I ran MACE-MPA-0 calculations in MACE for 12 point defects in crystals that contain platinum. The table gives their change in volume per atom and distance to the site's neighbours.

```json
[
  {"crystal": "Fe3Co5Pt2", "crystal structure": "P4/mmm", "defect": "16.7% Ga", "change in volume (%)": 0.3, "mean distance to neighbours (Å)": 2.486},
  {"crystal": "Al3CuPt", "crystal structure": "P3m1", "defect": "Co-doped, cell of 30 atoms", "change in volume (%)": -0.6, "mean distance to neighbours (Å)": 2.609},
  {"crystal": "Fe6NiPt", "crystal structure": "Fm-3m", "defect": "Cu-doped, cell of 32 atoms", "change in volume (%)": 0.3, "mean distance to neighbours (Å)": 2.615},
  {"crystal": "Ni2Pt", "crystal structure": "P-3m1", "defect": "12.5% Al", "change in volume (%)": 0.9, "mean distance to neighbours (Å)": 2.622},
  {"crystal": "Co3Ni3Pt2", "crystal structure": "P4mm", "defect": "8.33% Zn", "change in volume (%)": 0.6, "mean distance to neighbours (Å)": 2.628},
  {"crystal": "Al2Ni3Pt3", "crystal structure": "Pmmm", "defect": "25% Fe, +2.4% biaxial strain in the (001) plane", "change in volume (%)": 0.2, "mean distance to neighbours (Å)": 2.631},
  {"crystal": "AlPt", "crystal structure": "P2_13", "defect": "6.25% Ga", "change in volume (%)": 0.2, "mean distance to neighbours (Å)": 2.642},
  {"crystal": "Co3PtSi4", "crystal structure": "R3", "defect": "Ga-doped, cell of 32 atoms", "change in volume (%)": 2.3, "mean distance to neighbours (Å)": 2.660},
  {"crystal": "Pt4Si3Ge", "crystal structure": "Pm", "defect": "16.7% In", "change in volume (%)": 3.7, "mean distance to neighbours (Å)": 2.773},
  {"crystal": "Cu6PtIr3", "crystal structure": "P-6m2", "defect": "14.3% Pb", "change in volume (%)": 0.8, "mean distance to neighbours (Å)": 2.812},
  {"crystal": "Ag3Pt", "crystal structure": "Cu3Au type", "defect": "Au-doped, cell of 32 atoms", "change in volume (%)": 0.5, "mean distance to neighbours (Å)": 2.922},
  {"crystal": "BaPtP", "crystal structure": "P2_13", "defect": "Rb-doped, cell of 24 atoms", "change in volume (%)": 0.1, "mean distance to neighbours (Å)": 3.714}
]
```

There is no clear link between change in volume per atom and distance to the site's neighbours among these crystals. For distance to the site's neighbours, Rb-doped BaPtP is at the top with 3.714 Å. Fe3Co5Pt2 with 16.7% Ga is at the bottom with 2.486 Å.